### Calculation of maximum gap near the Fermi level, substitution energy and change in volume per atom for point defects in crystals that contain aluminium

The table lists the maximum gap near the Fermi level, substitution energy and change in volume per atom of 16 point defects in crystals that contain aluminium, as calculated at the PBEsol level with VASP 6.6.1.

```
crystal       crystal structure                                                                defect  max. gap near the Fermi level (eV)  substitution energy (eV)  change in volume (%)
AlGaO3                       R3                                            Cl-doped, cell of 40 atoms                               3.300                       5.5                 5.038
Al3GaB2N6                    Cm                                            Sn-doped, cell of 36 atoms                               2.335                       6.0                 3.093
GaAl3N4                    P3m1                                            In-doped, cell of 32 atoms                               2.754                       1.9                 2.172
Al4Ga2AsP5                   Cm                                            Pb-doped, cell of 36 atoms                               0.933                       2.4                 2.115
AlGaCu2O4                 P-3m1  Ge-doped, −1.2% biaxial strain in the (0001) plane, cell of 32 atoms                               0.795                       5.4                 1.220
AlBN2                      P3m1  Fe-doped, −1.6% biaxial strain in the (0001) plane, cell of 36 atoms                               1.562                       3.9                 0.775
AlGa3P4                   P-4m2                                            As-doped, cell of 32 atoms                               1.389                       0.2                 0.764
AlGaSbAs                    R3m                                            Te-doped, cell of 28 atoms                               0.488                       0.3                 0.741
Al4Sb3As                  P-43m                                            Te-doped, cell of 32 atoms                               0.744                       0.4                 0.322
AlGaIn4As2P4               C222                                             S-doped, cell of 24 atoms                               0.488                      -0.1                 0.181
NbAlO4                     C2/m                                            Ta-doped, cell of 36 atoms                               3.593                      -0.5                 0.079
AlP                 zinc blende                                            Ga-doped, cell of 32 atoms                               1.454                       0.4                -0.102
Al2GaInSb4                   Cm                                            Mg-doped, cell of 32 atoms                               0.491                       0.1                -0.359
Al2GaIn2N5                  R3m                                            Ge-doped, cell of 30 atoms                               0.364                      -0.2                -1.548
Al3Ga3Sb2P4                Pmm2                                            As-doped, cell of 24 atoms                               0.679                      -0.5                -1.866
Al2AsP                      R3m                                             N-doped, cell of 28 atoms                               1.031                      -0.3                -4.628
```

Although Fe-doped AlBN2 and As-doped AlGa3P4 have almost equal changes in volume per atom (0.775 % and 0.764 %), a clear difference in the substitution energy is found, with 3.9 eV against 0.2 eV. A larger change in volume per atom is, in most cases, accompanied by a higher substitution energy. A departure from this tendency is seen for As-doped AlGa3P4 and Ga-doped AlP. Although the change in volume per atom of As-doped AlGa3P4 (0.764 %) is larger than that of Ga-doped AlP (-0.102 %), its substitution energy is lower, at 0.2 eV against 0.4 eV. For the 3 entries that contain oxygen, the substitution energy averages 3.5 eV. The remaining entries average 1.1 eV.

All defects are neutral. Their energies are given for atoms exchanged with the pure elements.